Poisson's ratio, Debye temperature and formation energy of crystals that contain aluminium

r2SCAN calculations with the unnamed plane-wave code were performed for 12 crystals that contain aluminium, and the resulting Poisson's ratio, Debye temperature and formation energy are given in the table.

```json
[
  {"crystal": "BaAl2 (cubic Laves)", "Poisson's ratio": 0.201, "elastic Debye temperature (K)": 313.58, "formation energy (eV/atom)": -0.24},
  {"crystal": "Al2Ga2SbAs2P (P2)", "Poisson's ratio": 0.244, "elastic Debye temperature (K)": 364.66, "formation energy (eV/atom)": -0.45},
  {"crystal": "Al2CuRh (P3m1)", "Poisson's ratio": 0.325, "elastic Debye temperature (K)": 402.03, "formation energy (eV/atom)": -0.23},
  {"crystal": "Al4AsP3 (Amm2)", "Poisson's ratio": 0.258, "elastic Debye temperature (K)": 513.71, "formation energy (eV/atom)": -0.71},
  {"crystal": "Al4Ni3Ru (Im-3m)", "Poisson's ratio": 0.300, "elastic Debye temperature (K)": 526.19, "formation energy (eV/atom)": -0.71},
  {"crystal": "Al2CuRu (P4/mmm)", "Poisson's ratio": 0.263, "elastic Debye temperature (K)": 527.06, "formation energy (eV/atom)": -0.57},
  {"crystal": "Al4RhRu3 (Im-3m)", "Poisson's ratio": 0.273, "elastic Debye temperature (K)": 534.55, "formation energy (eV/atom)": -0.85},
  {"crystal": "Al2Ru (Pnma)", "Poisson's ratio": 0.274, "elastic Debye temperature (K)": 539.26, "formation energy (eV/atom)": -0.68},
  {"crystal": "Al4Co2RhRu (I4/mmm)", "Poisson's ratio": 0.231, "elastic Debye temperature (K)": 617.43, "formation energy (eV/atom)": -0.76},
  {"crystal": "BaCaAlRuO6 (F-43m)", "Poisson's ratio": 0.252, "elastic Debye temperature (K)": 635.41, "formation energy (eV/atom)": -2.52},
  {"crystal": "TiAl2O5 (Cmcm)", "Poisson's ratio": 0.280, "elastic Debye temperature (K)": 813.32, "formation energy (eV/atom)": -3.30},
  {"crystal": "ScAl2InN4 (P4/mmm)", "Poisson's ratio": 0.215, "elastic Debye temperature (K)": 820.01, "formation energy (eV/atom)": -1.00}
]
```

As a general tendency, crystals whose formation energy is higher have a lower Debye temperature. This tendency is not followed by Al2CuRu and Al4AsP3. Although the formation energy of Al2CuRu is higher (−0.57 eV/atom against −0.71 eV/atom), its Debye temperature of 527.06 K is higher than the 513.71 K of Al4AsP3.